**Crystals of space group Pa-3 and their calculated Grüneisen parameter, Debye temperature and elastic constant C11**

For this part of the work we calculated the Grüneisen parameter, Debye temperature and elastic constant C11 of 10 crystals of space group Pa-3, using PET-OMAD-S as implemented in UPET 0.3.1, and the results are collected in the table below. The mean atomic mass in the table is not a result of the calculations but follows directly from the formula.

| crystal | Grüneisen parameter at 300 K | mean atomic mass (u) | elastic Debye temperature (K) | C11 (GPa) |
|---|---|---|---|---|
| NiP2 | 1.576 | 40.2 | 571.05 | 316 |
| FeSe2 | 1.780 | 71.3 | 494.29 | 315 |
| PtAs2 | 1.534 | 115.0 | 340.34 | 275 |
| AuSb2 | 1.553 | 146.8 | 180.34 | 121 |
| MgTe2 | 1.351 | 93.2 | 227.09 | 73 |
| RhTe2 | 1.631 | 119.4 | 270.93 | 175 |
| NiAs2 | 1.308 | 69.5 | 358.14 | 215 |
| SnO2 | 1.947 | 50.2 | 546.33 | 325 |
| FeTe2 | 1.340 | 103.7 | 364.78 | 228 |
| FeS2 | 1.593 | 40.0 | 697.42 | 404 |

The table suggests that a higher elastic constant C11 goes, more often than not, with a higher Debye temperature. Against this trend, PtAs2 combines a higher elastic constant C11 than NiAs2 (275 GPa versus 215 GPa) with a Debye temperature that is lower (340.34 K versus 358.14 K).

The values FeS2 697.42 K, FeSe2 494.29 K, FeTe2 364.78 K show the Debye temperature falling with every step down the group of the one element that changes. The mean Debye temperature of the 3 crystals that contain tellurium is 287.60 K. The crystals that remain have a mean Debye temperature of 455.42 K.